For 10 crystals of three elements, this entry gives effective hole mass, band gap and effective electron mass as obtained from GLLB-SC calculations in GPAW 26.7.0. All structures were first relaxed with PBE. Mean atomic masses in the table come directly from the formulas, not from the calculations.

```
crystal   structure  hole mass (mₑ)  band gap (eV)  electron mass (mₑ)  mean atomic mass (u)
ZnGa2Se4        I-4            0.35            2.4                0.16                  74.4
Hf2SnN4        Imma            0.70            3.0                0.32                  76.0
HfSn3C4       P-43m            0.89            2.9                0.39                  72.8
Cd3HgS4        P3m1            0.34            1.4                0.13                  83.3
Sc3InN4        C2/m            0.70            2.6                0.50                  38.2
GaAlN2           Cm            0.58            4.4                0.25                  31.2
SrMg2N2       P-3m1            0.61            3.7                0.25                  32.8
SrHBr        P4/nmm            0.91            6.9                0.55                  56.2
MgZnSe2      P6_3mc            0.42            2.8                0.16                  61.9
Zn7HgS8        P3m1            0.46            2.8                0.19                  57.2
```

In this set the effective electron mass is largest for SrHBr (0.55 mₑ) and smallest for Cd3HgS4 (0.13 mₑ). In most cases, a crystal whose effective electron mass is larger also has a larger effective hole mass. Sc3InN4 runs against this tendency: its effective electron mass of 0.50 mₑ is larger than that of HfSn3C4 (0.39 mₑ), yet its effective hole mass, 0.70 mₑ, is smaller than the 0.89 mₑ of HfSn3C4. The 3 crystals that contain zinc have a mean effective electron mass of 0.17 mₑ. The others average 0.34 mₑ.